# Results for crystals of space group I-4m2: c-axis phonon-limited hole mobility at 300 K and lattice parameter a

For 11 crystals of space group I-4m2, I calculated the c-axis phonon-limited hole mobility at 300 K and lattice parameter a with r2SCAN as implemented in VASP 6.6.1. The results are collected in the following table. The mobility also draws on other calculations: HSE06 bands from VASP, and GGA electron–phonon couplings from Quantum ESPRESSO.

| crystal | c-axis phonon-limited hole mobility at 300 K (cm²/(V s)) | a (Å) |
|---|---|---|
| Al2GaSb3 | 596.0 | 4.37 |
| Al3SbAs2 | 343.9 | 4.14 |
| AlIn2AsP2 | 231.3 | 4.11 |
| Al2InAs3 | 217.7 | 4.11 |
| Al2GaAs3 | 244.8 | 4.02 |
| AlGa2As3 | 310.1 | 4.02 |
| Al2InAsP2 | 181.2 | 4.01 |
| Al2InP3 | 163.5 | 3.97 |
| MgZn2SeS2 | 20.4 | 3.94 |
| AlGa2AsP2 | 238.2 | 3.91 |
| Al3As2N | 110.3 | 3.72 |

As a rule, though with some exceptions, I find a larger lattice parameter a for crystals whose c-axis phonon-limited hole mobility at 300 K is higher. The tendency does not hold for AlGa2AsP2 and Al2InAsP2. The c-axis phonon-limited hole mobility at 300 K of AlGa2AsP2 is higher (238.2 cm²/(V s), against 181.2 cm²/(V s) for Al2InAsP2). Its lattice parameter a is smaller (3.91 Å, against 4.01 Å). Averaged over the 4 crystals that contain gallium, the c-axis phonon-limited hole mobility at 300 K is 347.3 cm²/(V s). For the remaining crystals, the mean is 181.2 cm²/(V s). The lowest c-axis phonon-limited hole mobility at 300 K in this set is that of MgZn2SeS2 (20.4 cm²/(V s)), and the highest is that of Al2GaSb3 (596.0 cm²/(V s)).